Below are 11 crystals of space group Imm2 that contain tellurium with their band gap and lattice parameter a. All values were calculated with PBE using Quantum ESPRESSO 7.5.

| crystal | band gap (eV) | a (Å) |
|---|---|---|
| Sc2GeTe3Se | 0.3 | 5.810 |
| Hg3Te2Se | 0.0 | 4.628 |
| Cd7Te2Se2S3 | 0.3 | 4.390 |
| Zn3TeSeS | 1.0 | 4.103 |
| Mg3TeSeS | 1.9 | 4.307 |
| GeSb2Te3Se | 0.0 | 5.972 |
| Zn2CdTeS2 | 0.5 | 4.097 |
| Zn5Te2SeS2 | 1.0 | 4.116 |
| Cu2Te | 0.0 | 4.341 |
| MgZn2TeS2 | 1.1 | 4.067 |
| Mg7Te2Se2S3 | 1.9 | 4.249 |

Where the lattice parameter a is larger, the band gap is mostly smaller. An exception: Mg3TeSeS, with lattice parameter a 4.307 Å, has a band gap of 1.9 eV, while Zn2CdTeS2, with lattice parameter a 4.097 Å, has 0.5 eV. So Mg3TeSeS has the larger lattice parameter a, but its band gap is larger. Sc2GeTe3Se and Cu2Te also break the trend. Sc2GeTe3Se has the larger lattice parameter a, 5.810 Å against 4.341 Å, yet its band gap is larger than that of Cu2Te, 0.3 eV against 0.0 eV. Lattice parameter a ranges from 4.067 Å for MgZn2TeS2 to 5.972 Å for GeSb2Te3Se. Averaged over the 7 crystals that contain sulfur, the lattice parameter a is 4.190 Å. For the remaining crystals it is 5.188 Å. Nearly equal lattice parameter a does not mean nearly equal band gap. For Mg3TeSeS and Cu2Te the lattice parameter a is 4.307 Å and 4.341 Å, the band gap 1.9 eV and 0.0 eV.